### Effective electron mass, effective hole mass and band gap across a set of crystals of four elements

The table gives calculated values of the effective electron mass, effective hole mass and band gap for 11 crystals of four elements. The calculations were done in VASP 6.6.1 with rev-vdW-DF2. Before these calculations, the crystal structures were relaxed with PBE, which is another method. Unlike the other columns, the mean atomic mass was not calculated in the runs but simply worked out from the formula.

| crystal | structure | electron mass (mₑ) | mean atomic mass (u) | hole mass (mₑ) | band gap (eV) |
|---|---|---|---|---|---|
| Y2Sc3AlN6 | Cm | 0.243 | 35.3 | 0.5 | 0.295 |
| Y2Sc3GaN6 | Cm | 0.271 | 38.9 | 0.5 | 0.452 |
| MgZnPbS3 | Imm2 | 0.334 | 65.5 | 0.3 | 0.657 |
| ScGa3In2N6 | Cm | 0.141 | 47.3 | 0.5 | 0.964 |
| YAl2In2N5 | Cm | 0.223 | 44.3 | 1.5 | 1.152 |
| CaMgCdS3 | P-62m | 0.258 | 45.5 | 0.7 | 1.524 |
| ScAl3In2N6 | Cm | 0.242 | 36.6 | 1.2 | 1.669 |
| CsLiAu2S2 | C2/m | 0.388 | 99.7 | 1.1 | 1.987 |
| TiSnPb2O6 | P4mm | 0.550 | 67.7 | 0.6 | 2.062 |
| NaLaZr2O6 | I-42m | 1.294 | 44.0 | 1.3 | 3.663 |
| NaLaHf2O6 | I-42m | 1.509 | 61.5 | 1.2 | 3.901 |

Of the crystals in the table, NaLaHf2O6 has the largest effective electron mass, at 1.509 mₑ, and ScGa3In2N6 has the smallest effective electron mass, at 0.141 mₑ. On the whole, the band gap tends to be larger where the effective electron mass is larger. MgZnPbS3 and ScAl3In2N6 go against this tendency. MgZnPbS3 has the larger effective electron mass of the two (0.334 mₑ against 0.242 mₑ), but its band gap (0.657 eV) is smaller than that of ScAl3In2N6 (1.669 eV). A mean effective electron mass of 1.118 mₑ is found for the 3 crystals that contain oxygen, while the other crystals have a mean of 0.263 mₑ.